Calculations with rev-vdW-DF2 in Quantum ESPRESSO supply the formation energy, density, effective electron mass and volume per atom of 21 crystals that contain tin, and the table collects the results.

| crystal | formation energy (eV/atom) | density (g/cm³) | electron mass (mₑ) | volume per atom (Å³) |
|---|---|---|---|---|
| SnPbI6 (R3) | -0.7446 | 5.5 | 0.891 | 41.29 |
| Ca3SnI8 (P3m1) | -1.6951 | 4.3 | 0.408 | 40.28 |
| SnPb3Br8 (P-6m2) | -0.9895 | 5.0 | 0.912 | 38.14 |
| SnPbBr4 (C2/m) | -1.0541 | 5.1 | 0.417 | 35.00 |
| SnPbBr4 (R-3m) | -1.0712 | 5.1 | 0.424 | 34.99 |
| BaSnCl4 (R-3m) | -1.9565 | 3.7 | 0.749 | 29.88 |
| SnPbCl4 (C2/m) | -1.2066 | 4.4 | 0.784 | 29.64 |
| Ca3SnCl8 (P3m1) | -2.2327 | 2.6 | 0.614 | 28.09 |
| GeSnCl4 (C2/m) | -1.0223 | 3.3 | 0.564 | 27.71 |
| CdSnCl4 (C2/m) | -1.1740 | 3.8 | 0.646 | 27.32 |
| Sn2SeS (Pmn2_1) | -0.5314 | 5.5 | 0.168 | 26.07 |
| Sn2SeS (Amm2) | -0.5007 | 5.7 | 0.196 | 25.55 |
| PtSn3Se8 (C2/m) | -0.3690 | 6.5 | 0.338 | 25.19 |
| ZnSnS2 (R3m) | -0.5595 | 4.2 | 0.436 | 24.78 |
| MgSnS2 (P4mm) | -0.8050 | 3.5 | 0.353 | 24.63 |
| Ge3SnSe4 (Pm) | -0.2994 | 5.5 | 0.230 | 24.55 |
| GeSnSeS (Pm) | -0.4011 | 5.2 | 0.298 | 24.16 |
| Ge7SnSe8 (Cm) | -0.2645 | 5.4 | 0.231 | 24.06 |
| Hf2SnS6 (C2/m) | -1.2820 | 5.4 | 0.593 | 22.69 |
| PtSnSe2S2 (Cm) | -0.4241 | 6.6 | 0.350 | 22.54 |
| PtSnS4 (P3m1) | -0.4888 | 5.8 | 0.544 | 21.09 |

The effective electron mass ranges from 0.168 mₑ for Sn2SeS (Pmn2_1) up to 0.912 mₑ for SnPb3Br8, so these two crystals mark the smallest and the largest effective electron mass in the table. Crystals with a higher formation energy tend to have a smaller effective electron mass, although this is a tendency rather than a strict rule. Compare SnPbI6 with Ca3SnI8: SnPbI6 has the higher formation energy, -0.7446 eV/atom against -1.6951 eV/atom, while its effective electron mass of 0.891 mₑ is larger than the 0.408 mₑ of Ca3SnI8. The same reversal appears when SnPb3Br8 is compared with Hf2SnS6. The formation energy of SnPb3Br8, -0.9895 eV/atom, is higher than that of Hf2SnS6, -1.2820 eV/atom, whereas the effective electron mass of SnPb3Br8 is larger, at 0.912 mₑ against 0.593 mₑ. The 7 crystals that contain selenium have a mean effective electron mass of 0.259 mₑ, compared with 0.595 mₑ for the remaining ones.